## Calculated minimum direct gaps for crystals that contain sulfur

This table holds the calculated minimum direct gaps of 12 crystals that contain sulfur. The calculations were done in Quantum ESPRESSO at the WC level. The crystal structures had been relaxed with PBE+D3(BJ) before these calculations. The mean atomic mass is taken from the formula of each crystal rather than from the calculations.

```
crystal,structure,minimum direct gap (eV),mean atomic mass (u)
Hf2TiS6,C2/m,0.40,66
WMoSe3S,P3m1,1.05,91
WSeS,P3m1,1.29,98
MoS2,P6_3/mmc,1.70,53
ZrS2,CdI2 type,1.36,52
GaInS2,P-6m2,0.85,62
HfSeS,P2_1/m,0.69,97
ScSbTe2S,R3m,1.05,91
HfS2,CdI2 type,1.72,81
Ga2SeS,P3m1,0.96,63
WS2,P6_3/mmc,1.82,83
SnS2,CdI2 type,1.56,61
```

The largest minimum direct gap in the table belongs to WS2, with 1.82 eV, and the smallest to Hf2TiS6, with 0.40 eV. The mean atomic mass does not follow the minimum direct gap in any clear way in this set. Although MoS2 and HfS2 are close in minimum direct gap, at 1.70 eV and 1.72 eV, their mean atomic mass is quite different (53 u and 81 u).